### The elastic constant C33, volume per atom, elastic constant C12 and density of crystals that contain sulfur from calculation

For 8 crystals that contain sulfur I computed the elastic constant C33, volume per atom, elastic constant C12 and density with optB88-vdW. The calculations were carried out in SIESTA, and the table summarizes the results.

| crystal | C33 (GPa) | volume per atom (Å³) | C12 (GPa) | density (g/cm³) |
|---|---|---|---|---|
| Li5AgSO2 (P4/mmm) | 102.01 | 13.62 | 11.8 | 2.8 |
| Cd3HgSeS3 (P3m1) | 86.35 | 27.18 | 48.6 | 5.4 |
| TiS2 (P6_3mc) | 47.22 | 19.59 | 33.5 | 3.2 |
| GaInS2 (P-6m2) | 43.96 | 24.63 | 27.6 | 4.2 |
| ZrS2 (P6_3mc) | 43.19 | 22.89 | 30.4 | 3.8 |
| Al2SeS (R3m) | 34.18 | 24.08 | 25.3 | 2.8 |
| SnS2 (CdI2 type) | 33.05 | 23.39 | 31.6 | 4.3 |
| PtS2 (CdI2 type) | 26.87 | 19.05 | 59.1 | 7.5 |

Crystals with a higher density tend to have a higher elastic constant C12 as well, although the trend is not strict. An exception is GaInS2: its density of 4.2 g/cm³ is higher than that of TiS2 (3.2 g/cm³), but its elastic constant C12 is lower, 27.6 GPa compared with 33.5 GPa. The elastic constant C12 ranges from 11.8 GPa for Li5AgSO2 to 59.1 GPa for PtS2.